Distance to the site's neighbours, maximum atomic spin moment and maximum gap near the Fermi level of point defects in crystals that contain tellurium

Calculations with PBEsol, run in VASP, supply the distance to the site's neighbours, maximum atomic spin moment and maximum gap near the Fermi level of the 9 point defects in crystals that contain tellurium in the table.

| crystal | crystal structure | defect | mean distance to neighbours (Å) | max. spin moment of an atom (μB) | max. gap near the Fermi level (eV) |
|---|---|---|---|---|---|
| Li2ZrTeO6 | R3 | V-doped, cell of 40 atoms | 1.8928 | 0.182 | 2.675 |
| Cd3TeO6 | P2_1/c | 8.33% N | 2.0127 | 0.510 | 0.443 |
| Al2TeSe | – | As-doped, sheet, cell of 36 atoms | 2.4548 | 0.196 | 1.244 |
| CaTe2 | Pa-3 | As-doped, cell of 24 atoms | 2.5590 | 0.249 | 1.226 |
| KLiTe | P4/nmm | 12.5% Co, +1.5% biaxial strain in the (001) plane | 2.7140 | 1.726 | 0.486 |
| CdTe | wurtzite | 12.5% Mn, +1.6% biaxial strain in the (0001) plane | 2.7206 | 4.196 | 0.549 |
| WTe2 | – | 12.5% Sb, sheet | 2.7735 | 0.116 | 0.698 |
| MgCdTe2 | P-4m2 | 12.5% In | 2.9488 | 0.193 | 1.098 |
| ScTeCl | – | 14.3% Si, sheet | 2.9751 | 0.210 | 0.602 |

At the top of the range in maximum atomic spin moment stands CdTe with 12.5% Mn with 4.196 μB. At the bottom stands WTe2 with 12.5% Sb with 0.116 μB. A larger maximum gap near the Fermi level usually goes with a smaller maximum atomic spin moment, although the trend is not strict. As-doped Al2TeSe and WTe2 with 12.5% Sb run against this trend: As-doped Al2TeSe has the larger maximum gap near the Fermi level (1.244 eV against 0.698 eV), yet its maximum atomic spin moment is larger, 0.196 μB against 0.116 μB. Another pair runs against the tendency. Although CdTe with 12.5% Mn shows the larger maximum gap near the Fermi level (0.549 eV, compared with 0.443 eV for Cd3TeO6 with 8.33% N), its maximum atomic spin moment of 4.196 μB is larger than that of Cd3TeO6 with 8.33% N (0.510 μB). Of the crystals in the table, 3 contain cadmium. Their mean maximum atomic spin moment is 1.633 μB, against 0.447 μB for the remainder.